# Results for point defects in crystals that contain nitrogen: maximum shift of a host atom and maximum gap near the Fermi level

The table lists 7 point defects in crystals that contain nitrogen with their maximum shift of a host atom and maximum gap near the Fermi level, all calculated with r2SCAN+rVV10 in the unnamed code.

| crystal | crystal structure | defect | max. shift of a host atom (Å) | max. gap near the Fermi level (eV) |
|---|---|---|---|---|
| Si3N4 | P6_3/m | Li interstitial, cell of 43 atoms | 0.060 | 4.88 |
| Al2GaInN4 | P-42m | In-on-Al antisite, cell of 32 atoms | 0.213 | 2.12 |
| B6PN5 | P31m | B vacancy (next to 3 N), cell of 35 atoms | 0.454 | 1.96 |
| BN | zinc blende | N interstitial, cell of 33 atoms | 0.596 | 1.69 |
| AlIn3N4 | P-43m | Al-on-In antisite, cell of 32 atoms | 0.212 | 0.90 |
| Zr2TiSnN4Cl4 | Fmm2 | Zr interstitial, cell of 37 atoms | 1.009 | 0.80 |
| Mg3BN3 | P4/mmm | B interstitial, cell of 57 atoms | 0.721 | 0.63 |

Of the crystals in the table, the Li interstitial in Si3N4 has the largest maximum gap near the Fermi level, 4.88 eV, and the B interstitial in Mg3BN3 the smallest, 0.63 eV. The maximum gap near the Fermi level and the maximum shift of a host atom tend to run against each other. A larger maximum gap near the Fermi level usually comes with a smaller maximum shift of a host atom. One case against the tendency: the B vacancy in B6PN5 has a maximum gap near the Fermi level of 1.96 eV and the Al-on-In antisite in AlIn3N4 one of 0.90 eV, but the maximum shift of a host atom of the B vacancy in B6PN5 (0.454 Å) is larger than that of the Al-on-In antisite in AlIn3N4 (0.212 Å).